The table below collects the longitudinal speed of sound, bulk modulus and formation energy of 16 crystals of four elements, all of which were calculated at the PET-MAD-S 1.6 level with UPET 0.3.1.

```
crystal	structure	longitudinal speed of sound (km/s)	bulk modulus (GPa)	formation energy (eV/atom)
WMoSi2Ge2	Amm2	6.421	183.85	-0.154
Hf2WMoSi4	Pmm2	5.259	163.04	-0.258
Sc2AgSnN4	P-6m2	6.160	152.54	-0.699
Ti2TaNbSi4	Pmm2	5.982	146.06	-0.410
InBSbP	P3m1	4.999	77.17	0.033
InBSbP	R3m	5.153	77.11	0.012
Al4Cd2Se7S	R3m	4.807	73.89	-0.951
AlIn3Sb2P2	Amm2	4.264	54.66	-0.280
Al3In3Sb4P2	P3m1	4.307	52.22	-0.293
Y4P2Se2S	P-42m	4.184	50.12	-1.520
AlIn3Sb3As	R3m	3.822	47.88	-0.267
CdHgTeS	R3m	3.192	46.13	-0.435
Ca2InAgSe4	I-42m	3.310	38.90	-1.241
TiZnTl2S4	C2/m	3.086	35.31	-0.951
Li2AsPSe4	P1	3.157	20.64	-0.614
CsRbSCl6	P4_2/mmc	2.806	12.74	-1.240
```

CsRbSCl6 has the lowest longitudinal speed of sound in the table, 2.806 km/s, whereas that of WMoSi2Ge2, 6.421 km/s, is the highest. In most of these crystals a higher longitudinal speed of sound is matched by a higher bulk modulus, although this holds as a tendency rather than a rule. One pair that goes against it is Sc2AgSnN4 and Hf2WMoSi4. Although Sc2AgSnN4 has the higher longitudinal speed of sound, 6.160 km/s compared with 5.259 km/s, its bulk modulus of 152.54 GPa is lower than the 163.04 GPa of Hf2WMoSi4. A mean longitudinal speed of sound of 5.887 km/s is found for the 3 crystals that contain silicon, whereas the others reach an average of 4.096 km/s.